# Crystals that contain germanium: transverse speed of sound, elastic constant C44, maximum zone-centre phonon frequency without LO shift and elastic constant C13

For 10 crystals that contain germanium we calculated the transverse speed of sound, elastic constant C44, maximum zone-centre phonon frequency without LO shift and elastic constant C13 with rigid-ion Morse in LAMMPS, and the table collects those values.

| crystal | structure | transverse speed of sound (km/s) | C44 (GPa) | max. phonon at Γ, no LO shift (cm⁻¹) | C13 (GPa) |
|---|---|---|---|---|---|
| Zr4GeO10 | R-3m | 4.693 | 231.25 | 778 | 234.6 |
| GeO2 | rutile | 5.164 | 168.88 | 974 | 184.4 |
| BaSr2Ge3O9 | P4/mmm | 3.998 | 156.72 | 728 | 157.7 |
| BaSrGe2O6 | P4/mmm | 3.892 | 156.48 | 724 | 157.9 |
| Ba2GeSnO6 | P4/mmm | 3.674 | 121.07 | 708 | 123.0 |
| Ba2ZrGeO6 | P4/mmm | 4.031 | 108.91 | 897 | 115.6 |
| Mg4SiGeO8 | I-4 | 3.210 | 60.51 | 888 | 113.1 |
| Mg4SiGeO8 | P3m1 | 3.762 | 59.36 | 887 | 64.8 |
| Zn4SiGeO8 | P3m1 | 2.602 | 58.12 | 896 | 66.0 |
| Mg2ZrGeO6 | R3 | 4.036 | 57.35 | 816 | 85.3 |

Among these crystals, Zr4GeO10 has the highest elastic constant C44, 231.25 GPa, while Mg2ZrGeO6 has the lowest, 57.35 GPa. So elastic constant C13 and elastic constant C44 tend to rise together, and a higher elastic constant C13 generally means a higher elastic constant C44. Against the trend, Mg2ZrGeO6 has a higher elastic constant C13 than Mg4SiGeO8 (P3m1), 85.3 GPa against 64.8 GPa, and an elastic constant C44 that is lower, 57.35 GPa against 59.36 GPa.